### Crystals that contain tin: densities of states near the Fermi level

The table lists densities of states near the Fermi level for 8 crystals that contain tin, calculated at the PBE level with GPAW with local orbitals. All crystal structures had been relaxed with PBEsol prior to these calculations. The mean atomic mass requires no calculation beyond the formula.

| crystal | structure | DOS within 0.2 eV of the Fermi level (states/eV per atom) | mean atomic mass (u) |
|---|---|---|---|
| Pt2Sn3 | P6_3/mmc | 0.33 | 149.26 |
| PtSn2 | fluorite | 0.34 | 144.17 |
| Si2Sn3Pb3 | Pmm2 | 0.18 | 129.24 |
| InPdSn2 | P-3m1 | 0.40 | 114.66 |
| CdSnAs2 | R3m | 0.18 | 95.24 |
| Ge3Sn | C2/m | 0.08 | 84.15 |
| CdSnP2 | R3m | 0.13 | 73.27 |
| SnC2 | P-3m1 | 0.17 | 47.58 |

Crystals with a higher density of states near the Fermi level mostly have a higher mean atomic mass as well. InPdSn2 and Pt2Sn3 run against this trend. The density of states near the Fermi level of InPdSn2 is higher (0.40 states/eV per atom against 0.33 states/eV per atom), but its mean atomic mass is lower (114.66 u against 149.26 u). SnC2 likewise departs from the trend relative to Ge3Sn, combining a higher density of states near the Fermi level (0.17 states/eV per atom vs. 0.08 states/eV per atom) with a lower mean atomic mass (47.58 u vs. 84.15 u). Among these crystals, InPdSn2 shows the highest density of states near the Fermi level and Ge3Sn the lowest, with 0.40 states/eV per atom and 0.08 states/eV per atom.